The following table contains calculated values: the volume per atom and band gap of 15 crystals of space group Cmcm, obtained with optB88-vdW in SIESTA.

| crystal | volume per atom (Å³) | band gap (eV) |
|---|---|---|
| LiTaO3 | 14.15 | 3.566 |
| CaIrO3 | 11.55 | 0.000 |
| Na2AuSb | 25.80 | 0.476 |
| CaSO4 | 12.84 | 5.731 |
| CaBi2 | 31.66 | 0.000 |
| Hf3N2O3 | 14.13 | 3.216 |
| MgGeO3 | 9.60 | 2.129 |
| Ti3N2O3 | 11.63 | 1.508 |
| BaZnSO | 19.96 | 2.301 |
| Zr3N2O3 | 14.56 | 2.744 |
| NaLiCrO4 | 12.69 | 2.535 |
| SnS | 25.60 | 0.447 |
| K2CuAs | 27.40 | 1.236 |
| MoB | 10.51 | 0.000 |
| Na2AuAs | 22.79 | 0.518 |

Consider the series Ti3N2O3 1.508 eV, Zr3N2O3 2.744 eV, Hf3N2O3 3.216 eV. Only one element differs from step to step, each time the next one down its group, and the band gap becomes larger at each step. Knowing the volume per atom of a crystal in this table does not allow a reliable estimate of its band gap.